**Crystals that contain carbon: band gaps**

We use VASP with G0W0@PBE to calculate the band gaps of 10 crystals that contain carbon. The table shows the results. Before these calculations, we relax the crystal structures with r2SCAN. The column for mean atomic mass needs no calculation, since the formula alone determines it.

```
crystal    structure  mean atomic mass (u)  band gap (eV)
CO2           P3_221                 14.67          9.079
NaCNO            R3m                 16.25          7.687
KSrCO3F        P-6m2                 29.39          6.754
MgCN2           R-3m                 16.08          6.247
CaCN2           R-3m                 20.03          5.464
GeC      zinc blende                 42.32          2.251
Si5SnC6           C2                 27.60          2.185
SiSn3C4        P-43m                 54.03          2.045
HfSiC2           R3m                 57.65          1.720
Rb2PtC2        P-3m1                 78.01          1.560
```

Of all the crystals here, CO2 shows the largest band gap, at 9.079 eV, while Rb2PtC2 shows the smallest band gap, at 1.560 eV. Crystals with a higher mean atomic mass tend to have a smaller band gap.

KSrCO3F does not follow this trend. Its mean atomic mass is higher than that of CaCN2 (29.39 u against 20.03 u), but its band gap is larger (6.754 eV against 5.464 eV). The mean band gap is 7.840 eV for the 3 crystals that contain oxygen, compared with 3.067 eV for the rest of the table.